**Band gaps of crystals that contain chlorine**

The numbers below are calculated, not measured. They give band gaps for 18 crystals that contain chlorine, from GLLB-SC runs in GPAW 26.7.0. I didn't relax the structures with the method used here. They had been relaxed with PBE+D3(BJ) beforehand. The mean atomic mass column comes straight from the formula, not from the calculations.

| crystal | mean atomic mass (u) | band gap (eV) |
|---|---|---|
| HfTiN2Cl2 (Pmm2) | 54.2 | 2.1 |
| MgZnCl4 (C2/m) | 38.6 | 7.0 |
| ScTaCl8 (P2) | 51.0 | 3.8 |
| Mg2ZnCl6 (C2/m) | 36.3 | 7.3 |
| BiSbSe2Cl2 (P2_1/m) | 93.3 | 2.4 |
| KNbCl6 (F-43m) | 43.1 | 3.7 |
| ZrBr2Cl2 (P2) | 64.4 | 4.9 |
| ZrTiCl8 (P2) | 42.3 | 4.1 |
| CuTe2Cl (P2_1/c) | 88.5 | 1.2 |
| CuBiSbCl (P3m1) | 107.4 | 0.9 |
| YScCl6 (R3) | 43.3 | 6.7 |
| BiSeCl (Pnma) | 107.8 | 3.0 |
| MgCl2 (fluorite) | 31.7 | 6.8 |
| In2BrClO2 (Pmm2) | 62.8 | 3.8 |
| TaSbCl8 (Cmmm) | 58.6 | 2.1 |
| ScAuCl4 (C2/m) | 64.0 | 3.0 |
| MgCl2 (Cmcm) | 31.7 | 7.3 |
| ZrHfBr4Cl4 (P2) | 73.1 | 4.9 |

The mean band gap is 7.1 eV for the 4 crystals that contain magnesium. For all others it is 3.3 eV. There is a rough inverse trend. A larger band gap mostly comes with a lower mean atomic mass. Compare ZrHfBr4Cl4 with HfTiN2Cl2. ZrHfBr4Cl4 has a larger band gap (4.9 eV against 2.1 eV). Its mean atomic mass, though, is higher: 73.1 u against 54.2 u.